Calculations with LDA in GPAW gave the surface energy and minimum direct gap of 6 films that contain boron, which are collected in the table below.

| crystal | crystal structure | film | surface energy (J/m²) | minimum direct gap (eV) |
|---|---|---|---|---|
| B3PN2(100) | Imm2 | 5.5 Å | 1.5 | 1.760 |
| B3SbAs2(100) | Imm2 | 3.5 Å | 1.3 | 1.328 |
| LiBSe2(11-20) | P3m1 | 8.8 Å | -0.2 | 1.257 |
| GaBSbAs(11-20) | R3m | 7.6 Å | 0.9 | 0.898 |
| AlBAs2(11-20) | R3m | 9.1 Å | 0.8 | 0.795 |
| InBAs2(11-20) | R3m | 5.7 Å | 0.3 | 0.565 |

The highest surface energy in the table was that of B3PN2(100) (1.5 J/m²), and the lowest was that of LiBSe2(11-20) (-0.2 J/m²). A higher surface energy was usually found in the crystals whose minimum direct gap was larger. This tendency did not hold for LiBSe2(11-20) and AlBAs2(11-20). Although LiBSe2(11-20) had the larger minimum direct gap (1.257 eV against 0.795 eV), its surface energy of -0.2 J/m² was lower than the 0.8 J/m² of AlBAs2(11-20).